**Crystals that contain selenium: volume per atom and isotopically pure lattice thermal conductivity at 300 K**

This table holds volume per atom and isotopically pure lattice thermal conductivity at 300 K for 13 crystals that contain selenium. The values come from PET-OMAD-S+D3(BJ) calculations run in UPET 0.3.1. The mean atomic mass is not a result of the calculations. It follows directly from the formula.

| crystal | volume per atom (Å³) | mean atomic mass (u) | lattice thermal conductivity at 300 K, single isotopes (W/(m K)) |
|---|---|---|---|
| Cd5Te2Se2S (R3m) | 28.7 | 101 | 2.4 |
| Zn3Te2Se (Imm2) | 25.1 | 88 | 12.4 |
| CdCu2SnSe4 (I-42m) | 23.2 | 84 | 3.7 |
| Cu2ZnSnSe4 (I-42m) | 21.9 | 78 | 7.0 |
| MgCu2SnSe4 (I-42m) | 22.8 | 73 | 3.0 |
| MgZn5Se6 (Pmm2) | 22.2 | 69 | 11.0 |
| Be4Te3Se (P-43m) | 20.0 | 62 | 82.5 |
| MgZnSe2 (P6_3mc) | 23.4 | 62 | 8.4 |
| Be2TeSe (P-4m2) | 18.8 | 56 | 102.8 |
| Be4TeSe3 (P-43m) | 17.6 | 50 | 95.5 |
| Mg4Se3S (Pm-3m) | 18.7 | 46 | 12.5 |
| BeSe (zinc blende) | 16.3 | 44 | 260.2 |
| Be2SeS (I-42d) | 15.0 | 32 | 89.6 |

For the isotopically pure lattice thermal conductivity at 300 K, the two ends of the table are Cd5Te2Se2S at 2.4 W/(m K) and BeSe at 260.2 W/(m K). In most pairs, the crystal with the higher mean atomic mass has the lower isotopically pure lattice thermal conductivity at 300 K.

The tendency does not hold for Zn3Te2Se and MgCu2SnSe4. The mean atomic mass of Zn3Te2Se is higher, at 88 u against 73 u, but its isotopically pure lattice thermal conductivity at 300 K is higher: 12.4 W/(m K) against 3.0 W/(m K). For the 5 crystals that contain beryllium, the mean isotopically pure lattice thermal conductivity at 300 K is 126.1 W/(m K). For all other crystals it is 7.5 W/(m K).